The table below lists the formation energy, Poisson's ratio and Young's modulus of 7 crystals of 5 elements, all of which I calculated with HSE06+D3(BJ) in the unnamed code.

| crystal | structure | formation energy (eV/atom) | Poisson's ratio | Young's modulus (GPa) |
|---|---|---|---|---|
| PH2C8OF3 | P-1 | −0.3712 | 0.315 | 12 |
| HgH4C3I2N | P-1 | −0.2378 | 0.297 | 12 |
| HgH4C3Br2N | P-1 | −0.2673 | 0.307 | 13 |
| HgH4C3NCl2 | P-1 | −0.2869 | 0.290 | 14 |
| PH2SeC8F3 | P-1 | −0.2451 | 0.276 | 16 |
| HgH4C3NF2 | P-1 | −0.4693 | 0.366 | 22 |
| CuH12C4N20F2 | P4nc | −0.1346 | 0.242 | 39 |

I find the highest Poisson's ratio for HgH4C3NF2 and the lowest for CuH12C4N20F2, at 0.366 and 0.242 respectively. Where one crystal has a higher formation energy than another, its Poisson's ratio is usually lower. HgH4C3I2N has a higher formation energy than HgH4C3NCl2 (−0.2378 eV/atom against −0.2869 eV/atom), yet its Poisson's ratio is higher: 0.297 against 0.290.